Values of gap between filled and empty levels and maximum atomic spin moment were computed with r2SCAN+D3(BJ) in VASP 6.6.1 for 8 point defects in crystals that contain arsenic. They are listed below. Structural relaxation had been carried out beforehand with r2SCAN.

\begin{tabular}{lrrrr}
\hline
crystal & crystal structure & defect & gap between filled and empty levels (eV) & max. spin moment of an atom (μB) \\
\hline
MgSiAs2O8 & Amm2 & As vacancy (site 1 of 2), cell of 23 atoms & 0.000 & 0.8 \\
Al4As3P & P-43m & Pb-doped, cell of 32 atoms & 0.000 & 0.1 \\
BeSiAs2 & I-42d & As vacancy, cell of 31 atoms & 0.138 & 0.1 \\
K2SnAs2 & Ibam & Sb-doped, cell of 30 atoms & 0.309 & 0.1 \\
B12AsP & R3m & B vacancy (site 3 of 4), cell of 55 atoms & 0.580 & 0.2 \\
Ag3AsS3 & R3c & 25\% Si & 0.612 & 0.2 \\
Ca3AsCl3 & Pm-3m & Cl vacancy, cell of 27 atoms & 0.843 & 0.1 \\
Rb2Al2As2O7 & Imm2 & 7.14\% N & 1.587 & 0.6 \\
\hline
\end{tabular}

The values show no clear connection between gap between filled and empty levels and maximum atomic spin moment.